**Crystals of four elements, elastic constant C44, formation energy and Poisson's ratio**

Calculated elastic constant C44, formation energy and Poisson's ratio for 19 crystals of four elements (SevenNet-l3i5, SevenNet 0.13.0).

| crystal | structure | C44 (GPa) | formation energy (eV/atom) | Poisson's ratio |
|---|---|---|---|---|
| MnFe3CoNi3 | P-4m2 | 114.95 | 0.00 | 0.235 |
| Sr3ZrTi2O9 | P-3m1 | 98.40 | -3.16 | 0.261 |
| NbVCN | P3m1 | 91.91 | -0.71 | 0.357 |
| TaMoSiC | R3m | 83.77 | -0.36 | 0.342 |
| Al3CoNiPt | P4mm | 66.16 | -0.76 | 0.401 |
| Ba2NbRuO6 | Fm-3m | 64.50 | -2.34 | 0.311 |
| Al3NiPtRh | P4mm | 63.73 | -0.92 | 0.423 |
| Ba2ZrNbO6 | P4/mmm | 62.42 | -2.98 | 0.283 |
| TiCo6SiGe5 | P6mm | 59.78 | -0.36 | 0.325 |
| ZrNb2Co7Mo3 | R3m | 56.67 | -0.18 | 0.366 |
| CsAlSiO4 | P6_3 | 43.30 | -2.78 | 0.232 |
| LaAlPbO4 | I4mm | 30.50 | -2.56 | 0.349 |
| Zn2SnTeSe2 | P-3m1 | 22.38 | -0.32 | 0.344 |
| BaSrNF | R3m | 21.69 | -1.83 | 0.247 |
| ZnCdSn2O6 | R3 | 20.72 | -1.46 | 0.370 |
| MgHfInC | P-6m2 | 16.77 | -0.31 | 0.307 |
| Zn3TeSeS | P3m1 | 16.38 | -0.62 | 0.344 |
| GaIn3Sb2As2 | R3m | 14.96 | -0.16 | 0.318 |
| Ba2CoNiTe4 | P4mm | 7.75 | -0.92 | 0.341 |

The highest Poisson's ratio in the table is that of Al3NiPtRh (0.423), the lowest that of CsAlSiO4 (0.232). Sorting by Poisson's ratio does not put the formation energy in any recognisable order. Matching Poisson's ratio does not mean matching formation energy here. ZrNb2Co7Mo3 (0.366) has a formation energy of -0.18 eV/atom, ZnCdSn2O6 (0.370) one of -1.46 eV/atom.